**Table of gap between filled and empty levels, defect formation energy and maximum atomic spin moment for point defects in crystals that contain gallium**

For 6 point defects in crystals that contain gallium, the table gives the gap between filled and empty levels, defect formation energy and maximum atomic spin moment as we calculate them with PBEsol, using the unnamed code.

```
crystal    crystal structure                                                                   defect  gap between filled and empty levels (eV)  defect formation energy (eV)  max. spin moment of an atom (μB)
MgGa2GeN4                I-4                                             Ge vacancy, cell of 39 atoms                                       0.2                           9.1                              0.56
Al2GaInN4              P-42m                                             In vacancy, cell of 63 atoms                                       0.5                           6.0                              0.45
AlGaInP3                  C2                               In vacancy (site 2 of 2), cell of 35 atoms                                       0.1                           3.2                              0.17
GaCuO2                Pna2_1                                             Ga vacancy, cell of 31 atoms                                       0.0                           3.1                              0.34
Mg2VGaP4                 I-4                         V-on-Mg antisite (site 1 of 2), cell of 32 atoms                                       0.0                           1.3                              1.38
AlGaCu2O4               C2/m  Cu vacancy, +2.4% biaxial strain in the (10-10) plane, cell of 31 atoms                                       0.0                           1.2                              0.15
```

Crystals with a larger gap between filled and empty levels mostly have a higher defect formation energy as well. The In vacancy in Al2GaInN4 and the Ge vacancy in MgGa2GeN4 go against this tendency. The gap between filled and empty levels of the In vacancy in Al2GaInN4 is larger (0.5 eV against 0.2 eV), yet its defect formation energy is lower (6.0 eV against 9.1 eV).